Here we collect calculated degree of spin polarisation near the Fermi level and maximum atomic spin moment for 9 crystals that contain palladium. The calculations used PBE and were run in FLEUR. Before these calculations, the structures were relaxed with a different method, PBEsol.

| crystal | degree of spin polarisation (%) | max. spin moment of an atom (μB) |
|---|---|---|
| MnCoPdPt5 (Pmm2) | 2 | 3.389 |
| MnCoCu5Pd (Pmm2) | 33 | 3.196 |
| MnCoNi5Pd (Pmm2) | 35 | 2.972 |
| CoPd2Rh (C2/m) | 36 | 2.054 |
| MnFe3Pd2Pt2 (Pmmm) | 42 | 3.194 |
| Co4PdPt5 (P4/m) | 60 | 1.920 |
| Fe2Pd (C2/c) | 68 | 2.775 |
| Ni2Pd (C2/c) | 80 | 0.754 |
| Ni6Pd (Immm) | 80 | 0.714 |

Crystals with a larger maximum atomic spin moment mostly have a lower degree of spin polarisation near the Fermi level, though this is a tendency and not a strict rule. Compare MnFe3Pd2Pt2 with MnCoNi5Pd. Although MnFe3Pd2Pt2 has the larger maximum atomic spin moment (3.194 μB versus 2.972 μB), its degree of spin polarisation near the Fermi level of 42 % is higher than the 35 % of MnCoNi5Pd.